Maximum atomic spin moments for a set of crystals of space group P4/mmm

We report the maximum atomic spin moments of 10 crystals of space group P4/mmm, calculated at the PBE level with FLEUR. Geometry relaxation had been carried out with PBEsol before these calculations. Mean atomic mass is derived from composition, not from the calculations.

\begin{tabular}{lrr}
\hline
crystal & max. spin moment of an atom (μB) & mean atomic mass (u) \\
\hline
FeAg & 2.81 & 82 \\
Fe2Co4GePb & 2.77 & 78 \\
Mn2FeNi & 2.76 & 56 \\
AlFeCo2 & 2.71 & 50 \\
FeCo2Ni & 2.64 & 58 \\
Fe13Co3 & 2.49 & 56 \\
Sr2TiMnO6 & 2.45 & 37 \\
MnAl4Co2Ni & 1.41 & 42 \\
Al2CoAg & 0.55 & 55 \\
Al2CoCu & 0.41 & 44 \\
\hline
\end{tabular}

- The largest maximum atomic spin moment in the table belongs to FeAg (2.81 μB), the smallest to Al2CoCu (0.41 μB).
- The data show a tendency for mean atomic mass to be higher where maximum atomic spin moment is larger.
- Compared with Fe13Co3, AlFeCo2 has a larger maximum atomic spin moment (2.71 μB versus 2.49 μB) and yet a lower mean atomic mass (50 u versus 56 u).
- A mean maximum atomic spin moment of 2.70 μB is found for the 6 crystals that contain iron. The remaining crystals average 1.21 μB.
- Fe13Co3 and Sr2TiMnO6 have nearly equal maximum atomic spin moments (2.49 μB and 2.45 μB) but clearly different mean atomic masses (56 u and 37 u).